### Table of surface energy and work function, films with (001) faces that contain germanium

This table covers 16 films with (001) faces that contain germanium. The columns give surface energy and work function, calculated with PBE in SIESTA 5.4.2.

```
crystal           crystal structure    film  surface energy (J/m²)  work function (eV)
FeGe(001)                     P2_13   9.3 Å                  1.271               4.255
Ta2NbGe6(001)                  C222   6.8 Å                  1.842               4.264
Ta2NbSi3Ge3(001)                 C2   6.7 Å                  2.092               4.141
MoGe(001)                     P2_13  10.0 Å                  1.669               4.056
Co2SiGe(001)                   P2_1   4.5 Å                  1.864               4.417
Ni3Si2Ge(001)                  Pmmn  14.3 Å                  1.497               3.721
Ta3Si4Ge2(001)                   C2  13.3 Å                  2.013               4.186
RhGe(001)                      Pnma  13.0 Å                  1.564               4.334
CoNiSiGe(001)                  P2_1  13.8 Å                  1.068               4.333
Ni2SiGe(001)                 P2_1/m  17.3 Å                  1.445               4.284
HfVGe(001)                   I4/mmm  21.6 Å                  2.010               2.778
NiIrRu2Ge2(001)               P-4m2  12.5 Å                  1.512               4.399
CoIrSiGe(001)                  P2_1  14.3 Å                  2.042               4.731
TiSiGe(001)                    C2/c  10.9 Å                  1.686               3.726
NiRuSiGe(001)                  P2_1  14.3 Å                  1.660               4.462
NiPd2IrGe2(001)               P-4m2   6.4 Å                  1.214               4.548
```

- Sorting by work function gives no clear order in the surface energy.
- CoNiSiGe(001) and NiIrRu2Ge2(001) almost match in work function (4.333 eV, 4.399 eV). In surface energy they differ clearly (1.068 J/m², 1.512 J/m²).
- Split the table by whether the crystals contain iridium. The 3 that do have a mean work function of 4.559 eV. The others have a mean of 4.074 eV.